This table contains band gap and density of 13 crystals of space group Pm that contain oxygen. The values come from PBEsol calculations run in VASP. The column for mean atomic mass is computed from the formula alone.

```
crystal	band gap (eV)	mean atomic mass (u)	density (g/cm³)
MgCdCo2O4	0.000	39.82	5.308
Mg2ZnCd5O8	0.190	50.25	5.758
ZnGa2In2CdO8	0.859	48.20	6.536
HfTi3O8	2.923	37.51	3.575
TiNbVWO8	0.000	41.96	6.463
BiSbP2O8	3.620	43.39	5.398
La3YO6	3.752	60.16	6.533
ZnHgSe2O8	1.328	45.99	5.845
Zr2TiPb3O9	2.493	66.39	7.954
CdPbTeSO6	2.173	57.53	6.352
SiGe2SnO8	1.728	35.00	6.001
Li4Zn2SiGeO8	3.455	24.20	3.848
LaLu2YO6	3.531	67.38	8.208
```

The data show a tendency for mean atomic mass to increase with density: entries with a higher density mostly have a higher mean atomic mass. TiNbVWO8 and Mg2ZnCd5O8 do not follow this tendency. TiNbVWO8 has the higher density (6.463 g/cm³ against 5.758 g/cm³), but its mean atomic mass is lower (41.96 u against 50.25 u). The lower density of Mg2ZnCd5O8 compared with TiNbVWO8 comes from the volume per atom alone. It is 14.5 Å³ in Mg2ZnCd5O8 and 10.8 Å³ in TiNbVWO8, which more than compensates for the heavier atoms of Mg2ZnCd5O8. Of all entries, LaLu2YO6 shows the highest density (8.208 g/cm³) and HfTi3O8 the lowest (3.575 g/cm³). TiNbVWO8 and La3YO6 are nearly matched in density, at 6.463 g/cm³ and 6.533 g/cm³. Their mean atomic mass values, 41.96 u and 60.16 u, are not.